Maximum zone-centre phonon frequency without LO shift, volume per atom and minimum optical phonon frequency across crystals of space group P3m1

So we have 14 crystals of space group P3m1. For each, the table shows the maximum zone-centre phonon frequency without LO shift, volume per atom and minimum optical phonon frequency, calculated with r2SCAN. The code was the unnamed code.

| crystal | max. phonon at Γ, no LO shift (cm⁻¹) | volume per atom (Å³) | min. optical phonon at Γ (cm⁻¹) |
|---|---|---|---|
| MgCd2Te3 | 256.7 | 34.757 | 27.5 |
| AlGa3Sb4 | 324.2 | 28.986 | 38.4 |
| Zn3SeS2 | 334.2 | 20.602 | 56.1 |
| Al2Ga4Sb3As3 | 341.9 | 25.800 | 33.3 |
| MgCd5S6 | 369.5 | 24.950 | 27.0 |
| AlIn2P3 | 433.7 | 23.928 | 52.2 |
| Al6SbAs3P2 | 449.1 | 23.078 | 43.9 |
| Zr2MoC2N | 608.6 | 11.878 | 113.7 |
| Ge3C | 622.0 | 17.112 | 74.2 |
| ScIn3N4 | 626.3 | 15.269 | 68.1 |
| Nb3VC2 | 631.1 | 13.337 | 84.5 |
| SnPbC2 | 633.6 | 17.257 | 54.3 |
| Hf2TiC2N | 673.0 | 11.494 | 113.0 |
| YGa2N3 | 717.6 | 13.519 | 65.0 |

Which crystal has the largest volume per atom? That's MgCd2Te3, at 34.757 Å³. The smallest belongs to Hf2TiC2N, at 11.494 Å³. The volume per atom and the minimum optical phonon frequency mostly pull in opposite directions. The crystals with the larger volume per atom tend to have the lower minimum optical phonon frequency. The trend isn't perfect. Compare AlGa3Sb4 with MgCd5S6. Volume per atom: 28.986 Å³ and 24.950 Å³. Minimum optical phonon frequency: 38.4 cm⁻¹ and 27.0 cm⁻¹. So AlGa3Sb4 has the larger volume per atom, but its minimum optical phonon frequency is higher. Average the volume per atom over the 4 crystals that contain nitrogen. You get 13.040 Å³. Over the rest, 22.981 Å³.